# Computed maximum shift of a host atom and outward shift of the neighbours of selected molybdenum vacancies in crystals that contain tellurium

The table lists the maximum shift of a host atom and outward shift of the neighbours of 14 molybdenum vacancies in crystals that contain tellurium, calculated with rev-vdW-DF2 in VASP 6.6.1.

<table>
<tr><th>crystal</th><th>crystal structure</th><th>defect</th><th>max. shift of a host atom (Å)</th><th>mean outward shift of neighbours (Å)</th></tr>
<tr><td>MoTeSe</td><td>P-6m2</td><td>Mo vacancy (next to 6 Te), cell of 23 atoms</td><td>0.102</td><td>−0.10</td></tr>
<tr><td>Mo2Te3Se</td><td>P-6m2</td><td>Mo vacancy (site 1 of 3), cell of 35 atoms</td><td>0.107</td><td>−0.09</td></tr>
<tr><td>WMo3Te6Se2</td><td>P3m1</td><td>Mo vacancy (site 1 of 3), cell of 35 atoms</td><td>0.108</td><td>−0.09</td></tr>
<tr><td>W2Mo2Te7Se</td><td>P3m1</td><td>Mo vacancy (site 2 of 2), cell of 35 atoms</td><td>0.104</td><td>−0.09</td></tr>
<tr><td>WMoTe4</td><td>Pmma</td><td>Mo vacancy, cell of 23 atoms</td><td>0.208</td><td>−0.08</td></tr>
<tr><td>Mo4Te7Se</td><td>P3m1</td><td>Mo vacancy (site 4 of 4), cell of 35 atoms</td><td>0.098</td><td>−0.08</td></tr>
<tr><td>W2Mo2TeSe7</td><td>Pm</td><td>Mo vacancy (next to 5 Se and 1 Te), cell of 23 atoms</td><td>0.341</td><td>−0.07</td></tr>
<tr><td>Mo2TeSe3</td><td>P3m1</td><td>Mo vacancy (next to 3 Se and 3 Te), cell of 23 atoms</td><td>0.101</td><td>−0.06</td></tr>
<tr><td>WMo3Te4S4</td><td>Pm</td><td>Mo vacancy (site 3 of 3), cell of 23 atoms</td><td>0.387</td><td>−0.06</td></tr>
<tr><td>Mo2TeS3</td><td>P3m1</td><td>Mo vacancy (next to 3 S and 3 Te), cell of 23 atoms</td><td>0.153</td><td>−0.06</td></tr>
<tr><td>Mo2TeSeS2</td><td>P3m1</td><td>Mo vacancy (next to 3 S and 3 Te), cell of 23 atoms</td><td>0.162</td><td>−0.05</td></tr>
<tr><td>WMoTe2S2</td><td>P3m1</td><td>Mo vacancy, cell of 23 atoms</td><td>0.157</td><td>−0.05</td></tr>
<tr><td>WMoTe2SeS</td><td>P3m1</td><td>Mo vacancy (next to 3 Se and 3 Te), cell of 35 atoms</td><td>0.180</td><td>−0.04</td></tr>
<tr><td>WMoTe2Se2</td><td>P-6m2</td><td>Mo vacancy, −0.75% biaxial strain in the (0001) plane, cell of 23 atoms</td><td>0.038</td><td>−0.04</td></tr>
</table>

- No clear relation between the maximum shift of a host atom and the outward shift of the neighbours is apparent in this table.
- Grouping the table by whether the crystals contain selenium gives a mean maximum shift of a host atom of 0.134 Å for those 10 crystals and 0.226 Å for the others.
- For the Mo vacancy in MoTeSe and the Mo vacancy in Mo2TeSe3, the maximum shift of a host atom differs only slightly (0.102 Å against 0.101 Å), whereas the outward shift of the neighbours differs considerably (−0.10 Å against −0.06 Å).